A table of c-axis lattice thermal conductivity at 300 K, density and mean nearest-neighbour distance for crystals of space group P3m1

This table collects calculated values for 7 crystals of space group P3m1. The properties shown are c-axis lattice thermal conductivity at 300 K, density and mean nearest-neighbour distance, and every value comes from PET-OMat-S+D3(BJ) calculations in UPET.

```
crystal,c-axis lattice thermal conductivity at 300 K (W/(m K)),density (g/cm³),mean nearest-neighbour distance (Å)
Ga5InSb6,4.7,5.534,2.674
Al2AsP,37.4,3.092,2.388
Al2InAs3,12.3,4.431,2.480
Zn3TeS2,6.1,4.831,2.374
Al3As2P,40.1,3.309,2.406
Zn2CdSe3,3.7,5.404,2.481
CuInS2,2.6,4.815,2.336
```

There is a tendency in the table: where the density is higher, the c-axis lattice thermal conductivity at 300 K is usually lower. It is a tendency, not a strict law, so some crystals may not follow it. We can see an exception when we compare Ga5InSb6 with CuInS2. Ga5InSb6 has the higher density (5.534 g/cm³ against 4.815 g/cm³), and yet its c-axis lattice thermal conductivity at 300 K of 4.7 W/(m K) is higher than the 2.6 W/(m K) of CuInS2. Among these crystals, the density is highest for Ga5InSb6, where it reaches 5.534 g/cm³. It is lowest for Al2AsP, at 3.092 g/cm³. The 3 crystals that contain aluminium have a mean density of 3.611 g/cm³, while the rest have a mean of 5.146 g/cm³.